The table lists 13 films with (110) faces together with their density of states near the Fermi level and work function. All values were calculated with PBEsol in Quantum ESPRESSO 7.5.

| crystal | crystal structure | film | DOS within 0.2 eV of the Fermi level (states/eV per atom) | work function (eV) |
|---|---|---|---|---|
| Rh(110) | fcc | 6.7 Å | 1.831 | 4.7 |
| MnZn(110) | CsCl type | 4.2 Å | 1.392 | 4.5 |
| VNiP(110) | half-Heusler | 9.5 Å | 1.197 | 4.6 |
| AlRu(110) | CsCl type | 10.5 Å | 0.967 | 4.8 |
| FeNiB(110) | Fmmm | 3.6 Å | 0.949 | 4.6 |
| BeOs2Si(110) | Heusler | 8.1 Å | 0.732 | 5.1 |
| TiSi(110) | rock salt | 8.9 Å | 0.691 | 4.5 |
| TiWSi2Ge2(110) | F222 | 8.2 Å | 0.583 | 4.3 |
| NbWC2(110) | P4/mmm | 8.8 Å | 0.529 | 4.0 |
| ZrAu2(110) | – | 10 Å, Au at the surface | 0.483 | 4.4 |
| ScTaGe4(110) | F222 | 6.6 Å | 0.449 | 4.5 |
| BaGe2(110) | I4_1/amd | 8.3 Å | 0.431 | 3.2 |
| Mg2HgPbS4(110) | – | 11 Å, Pb at the surface | 0.088 | 3.8 |

For the work function, the two ends of the range are BeOs2Si(110) and BaGe2(110). BeOs2Si(110) sits at the top with 5.1 eV, and BaGe2(110) sits at the bottom with 3.2 eV. Sorting the rows by density of states near the Fermi level reveals a pattern. Crystals whose density of states near the Fermi level is higher tend to have a work function that is larger, though not in every case. Not every pair fits. Compare MnZn(110) (density of states near the Fermi level 1.392 states/eV per atom, work function 4.5 eV) with BeOs2Si(110) (density of states near the Fermi level 0.732 states/eV per atom, work function 5.1 eV). The density of states near the Fermi level is higher for MnZn(110), and yet the work function is smaller.